Results for crystals of space group P-6m2 that contain sulfur: density and lattice parameter a

The following table holds calculated density and lattice parameter a for 14 crystals of space group P-6m2 that contain sulfur. The calculations used rev-vdW-DF2 and were run in VASP. Only the mean atomic mass comes from the formula. It is not an outcome of the calculations.

```
crystal     density (g/cm³)   a (Å)  mean atomic mass (u)
TaMo3Te6S2              7.6  3.4611                 108.2
PtTeS                   9.2  3.6274                 118.2
ReMoS4                  6.4  3.1684                  68.4
V2WMoS8                 5.1  3.1648                  53.2
WSO                     8.8  2.9809                  77.3
Zr2SeS3                 4.3  3.5878                  59.6
TaW2SnS8                6.6  3.3109                  77.0
GaInS2                  4.3  3.7436                  62.2
MoSnSe2S2               5.7  3.4604                  72.8
ReW3S8                  7.7  3.1712                  82.9
PtW3S8                  7.6  3.2027                  83.6
ZrWS4                   5.6  3.3501                  67.2
WMo2S6                  5.7  3.1673                  63.1
CrWS4                   5.9  3.1084                  60.7
```

Of the crystals in the table, GaInS2 has the largest lattice parameter a, 3.7436 Å, and WSO the smallest lattice parameter a, 2.9809 Å. Knowing the mean atomic mass of a crystal here says little about its lattice parameter a.